For 8 crystals of space group Pm we have calculated the densities of states near the Fermi level with LDA, using GPAW, and the results are collected in the following table. The geometry of each crystal comes from an earlier relaxation with PBEsol, which is a different method from the one used here. The mean atomic mass in the table is not a result of the calculations. It follows directly from the formula.

| crystal | mean atomic mass (u) | DOS within 0.2 eV of the Fermi level (states/eV per atom) |
|---|---|---|
| Ni3PdSn4 | 94.7 | 0.294 |
| Cu4AgPt | 92.9 | 0.291 |
| Cu4AgIr | 92.4 | 0.551 |
| NiPtSiGe | 88.6 | 0.274 |
| Ni3PdGe4 | 71.6 | 0.297 |
| TiNi2IrSi4 | 58.7 | 0.305 |
| Ti3Al4Pt | 55.8 | 0.681 |
| Ni3PdSi4 | 49.4 | 0.260 |

One looks in vain here for a clear link between the density of states near the Fermi level and the mean atomic mass. The highest density of states near the Fermi level in the table belongs to Ti3Al4Pt (0.681 states/eV per atom), the lowest to Ni3PdSi4 (0.260 states/eV per atom). The density of states near the Fermi level of Ni3PdSn4 (0.294 states/eV per atom) is close to that of Ni3PdGe4 (0.297 states/eV per atom). Their mean atomic mass, however, differs clearly, 94.7 u against 71.6 u. If we separate the 5 crystals that contain nickel from the rest, the mean density of states near the Fermi level is 0.286 states/eV per atom in the first group and 0.508 states/eV per atom in the second.